We report the estimated Vickers hardness, mean nearest-neighbour distance, longitudinal speed of sound and elastic constant C13 of 14 crystals that contain indium. All values were obtained from PBE calculations performed with VASP.

| crystal | structure | estimated Vickers hardness (GPa) | mean nearest-neighbour distance (Å) | longitudinal speed of sound (km/s) | C13 (GPa) |
|---|---|---|---|---|---|
| InSb | wurtzite | 3 | 2.870 | 3.40 | 19 |
| In5Sb3As2 | I-4m2 | 3 | 2.774 | 3.57 | 31 |
| Al4InSb5 | R3m | 4 | 2.707 | 4.34 | 24 |
| Ga2In3Sb2As3 | R3m | 4 | 2.631 | 3.85 | 24 |
| In5As2P3 | I-4m2 | 4 | 2.608 | 4.34 | 42 |
| In5AsP4 | R3m | 5 | 2.588 | 4.51 | 30 |
| AlIn2As3 | I-4m2 | 4 | 2.586 | 4.38 | 41 |
| Ga2InBSb4 | P3m1 | 4 | 2.574 | 3.84 | 22 |
| AlGaIn2As4 | P-4m2 | 5 | 2.547 | 4.41 | 40 |
| AlGaIn2P4 | P-4m2 | 6 | 2.445 | 5.50 | 51 |
| AlInP2 | R3m | 6 | 2.427 | 5.79 | 37 |
| Al2InP3 | P3m1 | 6 | 2.407 | 6.32 | 39 |
| Ga3InN4 | P3m1 | 13 | 1.985 | 6.55 | 79 |
| InAlN2 | R3m | 11 | 1.965 | 6.85 | 79 |

The mean elastic constant C13 is 24 GPa for the 5 crystals that contain antimony and 49 GPa for all others. A higher longitudinal speed of sound is, for the most part, accompanied by a higher elastic constant C13. This tendency is not without exceptions. Although AlInP2 has the higher longitudinal speed of sound (5.79 km/s against 4.34 km/s for In5As2P3), its elastic constant C13 of 37 GPa is lower than that of In5As2P3, 42 GPa. Another deviation is found for Al4InSb5 relative to In5Sb3As2. Despite a higher longitudinal speed of sound (4.34 km/s versus 3.57 km/s), Al4InSb5 has an elastic constant C13 of 24 GPa, which is lower than the 31 GPa obtained for In5Sb3As2.